### Surface energy, work function and mean nearest-neighbour distance in films that contain molybdenum from calculations

I calculated the surface energy, work function and mean nearest-neighbour distance of 7 films that contain molybdenum with PBE. The program used was Quantum ESPRESSO 7.5. The results are collected in the table.

```json
[
  {"crystal": "MoB4(110)", "crystal structure": "Immm", "film": "7.6 Å", "surface energy (J/m²)": 2.0, "work function (eV)": 5.01, "mean nearest-neighbour distance (Å)": 1.8251},
  {"crystal": "MoP2(100)", "crystal structure": "C2/m", "film": "11.1 Å", "surface energy (J/m²)": 1.5, "work function (eV)": 4.64, "mean nearest-neighbour distance (Å)": 2.4137},
  {"crystal": "TiNiWMo(110)", "crystal structure": "F-43m", "film": "6.6 Å", "surface energy (J/m²)": 2.3, "work function (eV)": 4.57, "mean nearest-neighbour distance (Å)": 2.5963},
  {"crystal": "ZrHf2MoC4(010)", "crystal structure": "C2/m", "film": "4.9 Å", "surface energy (J/m²)": 3.1, "work function (eV)": 3.67, "mean nearest-neighbour distance (Å)": 2.1638},
  {"crystal": "MoC(11-20)", "crystal structure": "WC type", "film": "5.8 Å", "surface energy (J/m²)": 3.3, "work function (eV)": 4.26, "mean nearest-neighbour distance (Å)": 2.0903},
  {"crystal": "WMo(010)", "crystal structure": "Cmmm", "film": "18.0 Å", "surface energy (J/m²)": 3.0, "work function (eV)": 4.69, "mean nearest-neighbour distance (Å)": 2.7087},
  {"crystal": "MoSiGe(110)", "crystal structure": "I4mm", "film": "9.3 Å", "surface energy (J/m²)": 1.9, "work function (eV)": 4.24, "mean nearest-neighbour distance (Å)": 2.5646}
]
```

The table spans values of the mean nearest-neighbour distance from 1.8251 Å to 2.7087 Å. The top value is found for WMo(010). The bottom value is found for MoB4(110). The mean nearest-neighbour distance does not show a clear connection to the surface energy here.